# Formation energy and mean nearest-neighbour distance in crystals that contain calcium

I ran SevenNet-l3i5 calculations in SevenNet on 17 crystals that contain calcium to get their formation energy and mean nearest-neighbour distance. The table gives the results.

| crystal | formation energy (eV/atom) | mean nearest-neighbour distance (Å) |
|---|---|---|
| SrCaTi2O6 (Amm2) | -3.1189 | 2.0195 |
| Ca2TiGeN4 (I-4) | -0.9999 | 2.0316 |
| SrCaTi2O6 (Imm2) | -3.1329 | 2.0320 |
| CaTi2PbSeO5 (Amm2) | -2.4138 | 2.0488 |
| Ca4Nb2O9 (P-3m1) | -2.7643 | 2.1030 |
| BaCaHf2O6 (Pm) | -3.3289 | 2.1782 |
| CaRuSO2 (P4/mmm) | -1.2614 | 2.2053 |
| CaHF (half-Heusler) | -2.2389 | 2.3688 |
| CaNi2Si (P6_3/mmc) | -0.5585 | 2.4686 |
| Ca3SiO (Pm-3m) | -1.4756 | 2.5575 |
| CaCuSe2 (P4/mmm) | -0.8934 | 2.6054 |
| CaCoAgAs2 (I-4m2) | -0.3337 | 2.6737 |
| Ca4TeCI2 (C2/m) | -1.0908 | 2.7940 |
| CaZrAu2Sn2 (R3m) | -0.6536 | 2.8240 |
| Ca6As2Br3Cl3 (P-4m2) | -1.9297 | 2.8917 |
| CaLiAlAg (F-43m) | -0.2179 | 2.9652 |
| CaMnTe2 (C2/m) | -0.8192 | 3.0258 |

There is a tendency for the mean nearest-neighbour distance to be larger in crystals whose formation energy is higher, but it does not hold for every pair. An exception I find is CaNi2Si, whose formation energy (-0.5585 eV/atom) is higher than that of Ca6As2Br3Cl3 (-1.9297 eV/atom) while its mean nearest-neighbour distance (2.4686 Å) is smaller than that of Ca6As2Br3Cl3 (2.8917 Å). Ca2TiGeN4 and CaHF are another exception: Ca2TiGeN4 has the higher formation energy (-0.9999 eV/atom against -2.2389 eV/atom), yet its mean nearest-neighbour distance is smaller (2.0316 Å against 2.3688 Å). In this set the formation energy is lowest for BaCaHf2O6 (-3.3289 eV/atom) and highest for CaLiAlAg (-0.2179 eV/atom).